Crystals that contain copper: transverse speed of sound, Young's modulus and Poisson's ratio

This table holds calculated transverse speed of sound, Young's modulus and Poisson's ratio for 17 crystals that contain copper. The method is PET-OMAD-S, and the program is UPET 0.3.1.

| crystal | structure | transverse speed of sound (km/s) | Young's modulus (GPa) | Poisson's ratio |
|---|---|---|---|---|
| InCuSn | P4mm | 0.770 | 13.9 | 0.459 |
| AlCuAg | half-Heusler | 1.145 | 25.4 | 0.455 |
| ZnCu3S4 | P-43m | 1.855 | 44.6 | 0.415 |
| In3CuSb2Se2 | P-4m2 | 1.765 | 48.3 | 0.336 |
| AlInCu2Te4 | I-4 | 1.891 | 54.1 | 0.326 |
| Na2InCuP2 | P-4m2 | 2.309 | 55.8 | 0.290 |
| TaCu3S4 | P-43m | 2.177 | 61.5 | 0.255 |
| Y2ZnCu | Heusler | 2.284 | 81.9 | 0.296 |
| CuAg2Sn | Pmm2 | 1.813 | 88.8 | 0.356 |
| SrZn4Cu | Cmmm | 2.312 | 90.5 | 0.277 |
| Mg2Cu2SnSb | P-4m2 | 2.549 | 97.8 | 0.265 |
| Al6Cu2Rh | P2/m | 3.434 | 136.5 | 0.286 |
| Cu3AgPt2 | Amm2 | 1.935 | 143.8 | 0.362 |
| Ti2CuAu | P4mm | 2.610 | 172.8 | 0.296 |
| CuW | P4/nmm | 2.212 | 195.5 | 0.348 |
| Cu2Ir | P-3m1 | 2.496 | 231.8 | 0.318 |
| CuRu3 | Pmm2 | 3.178 | 311.8 | 0.312 |

Of all entries, InCuSn has the highest Poisson's ratio (0.459) and TaCu3S4 the lowest (0.255). Crystals with a higher transverse speed of sound mostly have a lower Poisson's ratio. CuRu3 and TaCu3S4 break the pattern. The transverse speed of sound of CuRu3 is higher (3.178 km/s against 2.177 km/s), but its Poisson's ratio is higher (0.312 against 0.255). For the 3 crystals that contain silver, the mean Poisson's ratio comes to 0.391. The remaining crystals give 0.320.